### On the net spin moment per atom and density of states near the Fermi level of crystals of four elements

For 13 crystals of four elements, the table gives the net spin moment per atom and density of states near the Fermi level as calculated with PBE in SIESTA. The geometries come from an earlier relaxation with LDA.

| crystal | net moment per atom (μB) | DOS within 0.2 eV of the Fermi level (states/eV per atom) |
|---|---|---|
| Ba2TaRuO6 (P4/mmm) | 0.1 | 0.37 |
| CaRu2PbO6 (I-42m) | 0.1 | 0.69 |
| La2RuBiO6 (Fm-3m) | 0.1 | 0.37 |
| La2Fe3AuSi4 (P-4m2) | 0.2 | 0.71 |
| Sr2CrMoO6 (P4/mmm) | 0.2 | 0.34 |
| TaMnAlRu (F-43m) | 0.2 | 0.81 |
| Sr2TiMnSe6 (Fm-3m) | 0.4 | 0.44 |
| Li2InFeO4 (I-4m2) | 0.5 | 0.49 |
| BaLaFe2O6 (Fm-3m) | 0.6 | 0.31 |
| La2Mn3AuSi4 (P-4m2) | 0.6 | 0.64 |
| HfTiFe2O6 (R3) | 0.8 | 0.49 |
| Mn2Co4GeSb (R-3m) | 1.4 | 0.30 |
| FeCoNiPt (P4mm) | 1.4 | 1.02 |

The density of states near the Fermi level ranges from 0.30 states/eV per atom for Mn2Co4GeSb to 1.02 states/eV per atom for FeCoNiPt. The density of states near the Fermi level does not follow the net spin moment per atom in any recognisable way within this table. Taking the 7 crystals that contain oxygen as a group, their mean density of states near the Fermi level is 0.44 states/eV per atom, against 0.65 states/eV per atom for all others.